The table lists the elastic constant C13, elastic constant C33 and shear modulus of 14 crystals that contain lanthanum. All values were calculated with PBEsol in the unnamed plane-wave code.

<table>
<tr><th>crystal</th><th>C13 (GPa)</th><th>C33 (GPa)</th><th>shear modulus (GPa)</th></tr>
<tr><td>La2Sb (I4/mmm)</td><td>36.9</td><td>116.31</td><td>31.1</td></tr>
<tr><td>LaAl2N3 (P-3m1)</td><td>108.4</td><td>459.92</td><td>72.7</td></tr>
<tr><td>La2MnNiO6 (R-3)</td><td>131.1</td><td>297.90</td><td>61.1</td></tr>
<tr><td>LaPd5 (P6/mmm)</td><td>107.9</td><td>243.69</td><td>54.2</td></tr>
<tr><td>LaBi2ClO4 (P4/mmm)</td><td>30.7</td><td>85.53</td><td>29.4</td></tr>
<tr><td>La4Y2O9 (R3)</td><td>87.2</td><td>142.71</td><td>39.6</td></tr>
<tr><td>KLaHfO4 (P4/nmm)</td><td>74.7</td><td>128.77</td><td>44.0</td></tr>
<tr><td>Ca3La3Pb2 (R-3m)</td><td>13.3</td><td>71.69</td><td>24.5</td></tr>
<tr><td>La4InTe3 (I4/mmm)</td><td>11.6</td><td>146.23</td><td>27.3</td></tr>
<tr><td>LaSc2BiO6 (R3)</td><td>70.5</td><td>149.43</td><td>64.7</td></tr>
<tr><td>LaAgSb2 (P4/nmm)</td><td>53.2</td><td>81.47</td><td>35.4</td></tr>
<tr><td>NaLaTi2O6 (P4/mmm)</td><td>128.3</td><td>342.17</td><td>99.5</td></tr>
<tr><td>LaAl2BiO6 (P-3m1)</td><td>145.3</td><td>251.91</td><td>34.5</td></tr>
<tr><td>La4FeRu3Si4 (I-42m)</td><td>38.1</td><td>80.68</td><td>41.6</td></tr>
</table>

In most cases, where the elastic constant C13 is higher, the shear modulus is higher. Compare LaAl2BiO6 and LaSc2BiO6. LaAl2BiO6 has the higher elastic constant C13, 145.3 GPa against 70.5 GPa. Its shear modulus, 34.5 GPa, is still lower than the 64.7 GPa of LaSc2BiO6. The shear modulus is highest for NaLaTi2O6 and lowest for Ca3La3Pb2. The two values are 99.5 GPa and 24.5 GPa.